## Calculated gap between filled and empty levels, change in volume per atom and distance to the site's neighbours for sulfur-doped crystals that contain tellurium

This table lists the gap between filled and empty levels, change in volume per atom and distance to the site's neighbours of 14 sulfur-doped crystals that contain tellurium, as calculated with r2SCAN in VASP.

| crystal | crystal structure | defect | gap between filled and empty levels (eV) | change in volume (%) | mean distance to neighbours (Å) |
|---|---|---|---|---|---|
| GeSn2Te2Se | P3m1 | S-doped, cell of 24 atoms | 0.3 | -1.49 | 3.11 |
| Ga3CuAs2Te2 | P-4m2 | S-doped, cell of 32 atoms | 0.0 | 0.48 | 2.50 |
| Mg2TeSe | Pmn2_1 | S-doped, cell of 32 atoms | 2.7 | -2.47 | 2.48 |
| Mg2BeCd2Te5 | R3m | S-doped, cell of 30 atoms | 1.9 | -2.60 | 2.51 |
| Cd2TeSe | R3m | S-doped, cell of 28 atoms | 0.6 | -0.86 | 2.60 |
| Zn4TeSe3 | P-43m | S-doped, cell of 32 atoms | 1.7 | -2.46 | 2.35 |
| CdTe | zinc blende | S-doped, cell of 32 atoms | 1.1 | -1.95 | 2.59 |
| Rb2Te | antifluorite | S-doped, cell of 24 atoms | 2.2 | -3.25 | 3.50 |
| PdTe2 | Pa-3 | S-doped, cell of 24 atoms | 0.0 | -1.58 | 2.65 |
| Pb6Te5Se | P2/m | S-doped, cell of 24 atoms | 0.9 | -0.64 | 3.15 |
| MgTe | wurtzite | S-doped, cell of 36 atoms | 3.0 | -2.17 | 2.52 |
| Hg3Te2Se | I-4m2 | S-doped, cell of 30 atoms | 0.0 | -0.79 | 2.62 |
| MgCdTe2 | P3m1 | S-doped, cell of 36 atoms | 1.5 | -1.88 | 2.57 |
| Hg4Te3Se | P-43m | S-doped, cell of 32 atoms | 0.0 | -0.72 | 2.62 |

Where the change in volume per atom is larger, the gap between filled and empty levels tends to be smaller. Compared with S-doped PdTe2, S-doped Pb6Te5Se has the larger change in volume per atom (-0.64 % against -1.58 %), yet its gap between filled and empty levels, at 0.9 eV against 0.0 eV, is larger.